### Calculated minimum direct gap and mean nearest-neighbour distance for films that contain nitrogen

For 16 films that contain nitrogen, minimum direct gap and mean nearest-neighbour distance were calculated with PBEsol, using GPAW. The table gives the results.

| crystal | crystal structure | film | minimum direct gap (eV) | mean nearest-neighbour distance (Å) |
|---|---|---|---|---|
| YN(001) | rock salt | 4.9 Å | 0.53 | 2.2422 |
| TaNO(010) | P2_1/c | 5.0 Å | 0.68 | 1.9254 |
| In3AsN2(100) | Imm2 | 7.5 Å | 0.78 | 2.1898 |
| ScInN2(001) | I4_1/amd | 9.1 Å | 0.85 | 2.2089 |
| ScN(11-20) | P6_3/mmc | 5.5 Å | 1.04 | 2.0547 |
| Ge2PNO(010) | Cc | 12.4 Å | 1.34 | 1.8995 |
| ZnSiN2(11-20) | R3m | 6.1 Å | 1.53 | 1.7528 |
| LuCuIN(11-20) | P3m1 | 7.4 Å | 1.62 | 2.1212 |
| NaNO2(010) | Imm2 | 10.8 Å | 2.07 | 1.5379 |
| NaGeNO(100) | Pca2_1 | 14.0 Å | 2.36 | 1.8983 |
| AlB2N3(010) | Cc | 12.1 Å | 2.52 | 1.5110 |
| AlBN2(11-20) | P3m1 | 10.0 Å | 2.70 | 1.5991 |
| SiGeN2O(100) | P2_1 | 9.6 Å | 2.97 | 1.6924 |
| AlN(001) | rock salt | 4.0 Å | 3.06 | 2.0295 |
| KCSN(010) | Pbcm | 13.1 Å | 4.13 | 1.7124 |
| BN(10-10) | wurtzite | 6.6 Å | 4.57 | 1.4167 |

BN(10-10) has the largest minimum direct gap in the table, 4.57 eV. YN(001) has the smallest, 0.53 eV. Mean nearest-neighbour distance and minimum direct gap tend to move in opposite directions. A larger mean nearest-neighbour distance usually comes with a smaller minimum direct gap. The tendency does not always hold. For AlN(001), the mean nearest-neighbour distance is larger than for NaNO2(010) (2.0295 Å against 1.5379 Å), and still its minimum direct gap is larger (3.06 eV against 2.07 eV). Also against the tendency: KCSN(010) has a larger mean nearest-neighbour distance than AlB2N3(010) (1.7124 Å and 1.5110 Å), while its minimum direct gap is larger (4.13 eV and 2.52 eV).